### Crystals of three elements compared by elastic constant C12, formation energy, elastic constant C44 and Debye temperature

The table below lists 9 crystals of three elements with their elastic constant C12, formation energy, elastic constant C44 and Debye temperature, all of them calculated with PET-OMat-S in UPET.

```
crystal	structure	C12 (GPa)	formation energy (eV/atom)	C44 (GPa)	elastic Debye temperature (K)
Nb6MoN7	R-3m	211	-0.7859	144.8	404.94
K6MnCl8	Fm-3m	8	-1.9464	7.0	220.80
InBiN2	R-3m	105	0.5241	56.6	331.29
Co2Ni3Si10	R-3m	118	-0.4159	45.2	449.70
CdFe6Si	R-3m	6	0.0405	44.1	325.15
Nb6AlIn	Pm-3	116	-0.0789	11.2	197.90
ScPd7As2	I4/mmm	108	-0.5860	54.3	279.58
Ta4MoC5	R-3m	191	-0.4844	217.7	541.49
Li2InPb	Heusler	24	-0.2715	22.6	179.33
```

If you run down the column, Ta4MoC5 has the highest Debye temperature at 541.49 K, and Li2InPb has the lowest at 179.33 K. The Debye temperature and the elastic constant C44 go the same way on the whole, in that the higher the one, the higher the other, as a rule rather than without fail. Compare K6MnCl8 with Li2InPb. The Debye temperature is higher for K6MnCl8 (220.80 K against 179.33 K), but the elastic constant C44 of K6MnCl8 is lower (7.0 GPa against 22.6 GPa). Of the crystals here, 3 contain indium. Their mean Debye temperature is 236.17 K, against 370.28 K for the others.